## Band gaps of crystals of space group P6_3mc

We now look at 10 crystals of space group P6_3mc. Their band gaps, as given below, come from PBE calculations carried out in VASP 6.6.1. The crystal structures used here had been relaxed beforehand with PBEsol. We should keep in mind that the mean atomic mass comes from the formula alone, not from the calculations.

```
crystal   band gap (eV)  mean atomic mass (u)
MnAg6O4           0.000                    70
TaC               0.000                    96
Sc5C3N            0.000                    31
MoSiC2            0.000                    37
HgS               0.000                   116
Cd4TeSe3          0.621                   102
CdS               1.185                    72
MgZn3Te4          1.479                    91
ZnS               2.273                    49
SnSiO4            2.994                    35
```

If we compare the band gap with the mean atomic mass, no consistent pattern appears for these crystals.